The following table gives calculated values of volume per atom and density for 12 crystals that contain phosphorus. All values were obtained with PBE in VASP.

| crystal | structure | volume per atom (Å³) | density (g/cm³) |
|---|---|---|---|
| Ga3Sb2P | P3m1 | 26.9 | 4.97 |
| La2GaP3 | I4/mmm | 25.4 | 4.80 |
| AlGa3P4 | P-4m2 | 20.9 | 3.58 |
| CaLi3P | P6_3/mmc | 20.7 | 1.48 |
| Si2P3 | P6/mmm | 19.7 | 2.51 |
| Ge2BiP3 | P-3m1 | 19.6 | 6.32 |
| Si4PI | P-6m2 | 19.2 | 3.89 |
| GeP4 | Cmmm | 17.9 | 3.65 |
| NbP | I4_1/amd | 16.0 | 6.42 |
| Si5P | P-6m2 | 15.9 | 2.97 |
| Sc2BP3 | P4/mmm | 15.1 | 3.55 |
| CuP | rock salt | 14.2 | 5.51 |

The density and the volume per atom show no discernible correlation here. Density is obtained as the mean atomic mass over the volume per atom. When these are expressed in u and Å³ respectively, a factor of 1.6605 converts the quotient to g/cm³. Separating out the 3 crystals that contain silicon gives a mean density of 3.12 g/cm³ for this group and 4.48 g/cm³ for the others. The density ranges from 1.48 g/cm³ for CaLi3P to 6.42 g/cm³ for NbP. The densities obtained with PBE are usually slightly too low, since the method tends to give slightly larger volumes than measured.